With PET-OMAD-S in UPET, the lattice parameter a, formation energy and density were calculated for 8 crystals of the NiAs type. The table collects the results. The mean atomic mass is not a result of the calculations. It follows directly from the chemical formula.

| crystal | a (Å) | mean atomic mass (u) | formation energy (eV/atom) | density (g/cm³) |
|---|---|---|---|---|
| InP | 3.80 | 73 | 0.0416 | 5.836 |
| YN | 3.38 | 51 | -1.5181 | 5.837 |
| InAs | 3.95 | 95 | -0.0202 | 6.836 |
| SbTe | 3.97 | 125 | 0.0731 | 7.102 |
| PbTe | 4.49 | 167 | -0.3379 | 8.180 |
| InN | 3.26 | 64 | 0.3178 | 8.245 |
| LiAu | 3.95 | 102 | -0.2954 | 9.393 |
| LuTe | 3.94 | 151 | -1.1183 | 9.473 |

On the whole, lattice parameter a follows mean atomic mass: where the mean atomic mass is higher, the lattice parameter a tends to be larger. One exception is LuTe: its mean atomic mass is higher than that of InAs (151 u against 95 u), yet its lattice parameter a is smaller, at 3.94 Å against 3.95 Å. The largest lattice parameter a in the table belongs to PbTe, at 4.49 Å, and the smallest to InN, at 3.26 Å.